**A table of shear modulus and Poisson's ratio for crystals of two elements**

We begin with a table of 8 crystals of two elements and their shear modulus and Poisson's ratio. The values come from calculations with PBE+D3, carried out in VASP 6.6.1.

| crystal | shear modulus (GPa) | Poisson's ratio |
|---|---|---|
| ZnSe (zinc blende) | 28.1 | 0.31 |
| InSb (zinc blende) | 19.9 | 0.29 |
| AlAs (zinc blende) | 40.1 | 0.26 |
| GaAs (wurtzite) | 41.3 | 0.24 |
| Li3Pb (Fm-3m) | 18.5 | 0.23 |
| SnC (zinc blende) | 85.1 | 0.23 |
| SiC (wurtzite) | 187.7 | 0.17 |
| SiC (P6_3mc) | 189.2 | 0.16 |

Among the crystals in the table, ZnSe has the highest Poisson's ratio (0.31), and SiC (P6_3mc) has the lowest Poisson's ratio (0.16). If we compare the shear modulus with the Poisson's ratio, we see a general tendency for a higher shear modulus to come with a lower Poisson's ratio. An exception is AlAs. Its shear modulus (40.1 GPa) is higher than that of Li3Pb (18.5 GPa), while its Poisson's ratio (0.26) is higher than that of Li3Pb (0.23).